A table of formation energy and density for crystals that contain gallium

Using UPET 0.3.1 at the PET-OMAD-S level, the formation energy and density were worked out for 11 crystals that contain gallium, as the table shows. Unlike the other columns, the mean atomic mass required no calculation beyond the formula.

| crystal | structure | formation energy (eV/atom) | density (g/cm³) | mean atomic mass (u) |
|---|---|---|---|---|
| Ga2In4Sb3As3 | P3m1 | -0.12 | 5.58 | 99.06 |
| Y2Sc2GaN5 | I4/mmm | -1.54 | 5.50 | 40.75 |
| AlGa2Sb3 | P6_3mc | -0.12 | 5.13 | 88.62 |
| Al2GaIn3As6 | P3m1 | -0.27 | 4.98 | 76.47 |
| Al3Ga2InSb6 | P1 | -0.10 | 4.96 | 88.81 |
| AlGaAg2Se2S2 | C2 | -0.56 | 4.95 | 66.81 |
| YAlGaN3 | Cm | -1.22 | 4.95 | 37.94 |
| GaGeSbS4 | I-4m2 | -0.27 | 4.61 | 56.05 |
| CaLi3GaTe4 | P-43m | -0.73 | 4.06 | 71.22 |
| Sc3GaB2N6 | Cm | -1.05 | 3.84 | 25.85 |
| Al7Ga | R-3m | 0.01 | 3.30 | 32.32 |

At one end of the range was Ga2In4Sb3As3, with a density of 5.58 g/cm³. At the other was Al7Ga, with 3.30 g/cm³. Where the mean atomic mass was higher, the density was usually higher too. One exception was Al3Ga2InSb6 compared with Y2Sc2GaN5. Its mean atomic mass was higher, at 88.81 u versus 40.75 u, but its density, at 4.96 g/cm³, was lower than the 5.50 g/cm³ of Y2Sc2GaN5. Although the atoms of Al3Ga2InSb6 were heavier, it was the less dense of the two. They occupied 29.72 Å³ each, compared with 12.29 Å³ in Y2Sc2GaN5, and density is mean atomic mass over volume per atom. For the 3 crystals that contain indium, the average density was 5.17 g/cm³. The remaining crystals averaged 4.54 g/cm³.